**Table of ionisation energy and electron affinity for films that contain aluminium**

The following table gives ionisation energy and electron affinity for 19 films that contain aluminium. Each value is a calculated one. The method is PBE, and the program is CP2K. The crystal structures had been relaxed with PBEsol before these calculations.

```
crystal,crystal structure,film,ionisation energy (eV),electron affinity (eV)
Al3AsN2(11-20),P3m1,8.2 Å,4.0,3.93
MgAlInO4(11-20),R3m,6.6 Å,6.0,4.04
LiAlS2(11-20),P3m1,5.6 Å,6.4,3.57
Al4InAs3P2(11-20),R3m,4.0 Å,5.8,3.82
Al2AsP(11-20),R3m,11.8 Å,5.6,4.50
Al2PN(11-20),R3m,10.3 Å,5.0,4.20
Al5Sb4As(11-20),R3m,8.6 Å,5.0,4.21
GaAlAs2(11-20),R3m,6.0 Å,5.1,4.90
Al2InAsP2(100),Imm2,8.0 Å,5.5,4.20
AlN(11-20),P6_3/mmc,16.5 Å,4.6,2.49
InAlN2(11-20),P3m1,9.9 Å,5.3,4.22
NbAlO4(001),C2/m,6.2 Å,6.9,3.16
Al2GaInP4(11-20),R3m,3.9 Å,6.0,3.88
Al4GaSbAs4(11-20),R3m,8.2 Å,5.0,4.07
AlBN2(11-20),P3m1,8.6 Å,5.1,2.40
Y3AlN4(11-20),R-3m,8.3 Å,2.9,2.38
Sc3Al2N5(100),C2/m,8.8 Å,4.8,4.75
Al2Ga2InAs5(11-20),R3m,6.1 Å,5.1,4.82
Al3Ga2As3P2(11-20),R3m,7.9 Å,5.4,4.27
```

There is no clear trend between the electron affinity and the ionisation energy among these crystals. In this table, the ionisation energy of NbAlO4(001) is the highest, at 6.9 eV. That of Y3AlN4(11-20) is the lowest, at 2.9 eV.